Here we look at 10 crystals that contain indium. Their band gaps, given in the table, come from calculations with PBE+D4 carried out in VASP. Before these calculations, the structures were relaxed with PBE, a different method. Unlike the other columns, the mean atomic mass needs no calculation of this kind, since it follows from the formula.

```
crystal     structure  band gap (eV)  mean atomic mass (u)
Ga2InP3          P3m1          0.773                    58
AlGaIn2O6       P-6m2          1.657                    42
AlGa6InSb8      F-43m          0.000                    96
InHO2          Pmn2_1          1.745                    37
AlInO3            R32          2.331                    38
GaIn4Bi5          R3m          0.000                   157
InAuO          P4/mmm          0.000                   109
AlInO3             R3          2.309                    38
InHg             R-3m          0.000                   158
NaInO          P4/mmm          0.000                    51
```

If we order the crystals by band gap, the mean atomic mass mostly decreases along the list, so a larger band gap tends to come with a lower mean atomic mass. A case that runs against it is AlInO3 (R32), whose band gap of 2.331 eV exceeds the 1.745 eV of InHO2, while its mean atomic mass of 38 u is higher than the value for InHO2, 37 u. Taking the 4 crystals that contain aluminium as one group, we find a mean band gap of 1.574 eV, and for all other crystals 0.420 eV.